# Crystals that contain antimony: volume per atom and elastic constant C13

Take 13 crystals that contain antimony. Their volume per atom and elastic constant C13 were worked out with PBE in VASP 6.6.1, and that is what the table shows. Keep in mind that PBE usually overestimates volumes slightly, so the densities it gives are slightly too low.

| crystal | volume per atom (Å³) | C13 (GPa) |
|---|---|---|
| MoSb (WC type) | 19.97 | 127 |
| PtSb (NiAs type) | 21.42 | 89 |
| InNi4Sb (P-6m2) | 14.09 | 69 |
| PbSb2O6 (P-31m) | 15.25 | 52 |
| AlGa2SbAs2 (I-4m2) | 25.66 | 39 |
| AlBSbAs (R3m) | 21.57 | 32 |
| AlGaSbP (R3m) | 25.47 | 29 |
| Al2SbAs (P3m1) | 26.80 | 27 |
| AlGaSbAs (R3m) | 26.70 | 26 |
| Ga3SbAs2 (P3m1) | 25.84 | 25 |
| SrIn2SbP (P6_3mc) | 31.02 | 23 |
| BaCd2Sb2 (P-3m1) | 33.52 | 21 |
| ZnHgSb (P4/nmm) | 26.68 | 11 |

Looking across the table, a larger volume per atom tends to come with a lower elastic constant C13. Compare MoSb with InNi4Sb. The volume per atom is larger for MoSb (19.97 Å³ against 14.09 Å³), but the elastic constant C13 of MoSb is higher (127 GPa against 69 GPa). PtSb and AlBSbAs have nearly the same volume per atom, 21.42 Å³ and 21.57 Å³, yet their elastic constants C13 are clearly apart, at 89 GPa and 32 GPa.